For each of 15 crystals that contain tellurium, the table lists the formation energy and Debye temperature. These are computed values, obtained with PBEsol as implemented in SIESTA 5.4.2.

```
crystal    structure  formation energy (eV/atom)  elastic Debye temperature (K)
Zn4TeSe3       Pm-3m                      -0.295                         295.68
Ge2TeSe       P4/mmm                      -0.158                         285.09
GeTe             R3m                      -0.118                         276.17
Li2InPTe      P4/mmm                      -0.493                         252.23
MgSnTe2       P4/mmm                      -0.547                         245.16
ZnTe          P6_422                      -0.185                         234.88
AgInTe2       P4/mmm                      -0.107                         209.21
SnPb3Te4       Pm-3m                      -0.374                         197.68
BaTe       rock salt                      -1.898                         181.52
RbLuTe2         R-3m                      -1.369                         180.75
Cd4TeSeS2        I-4                      -0.529                         180.05
GaInTe2       I4/mcm                      -0.296                         177.67
HgTe       rock salt                      -0.145                         165.02
AgInTe2        P-4m2                      -0.133                         154.35
Hg4TeS3         P3m1                      -0.244                         138.75
```

We see no clear connection between the Debye temperature and the formation energy of these crystals.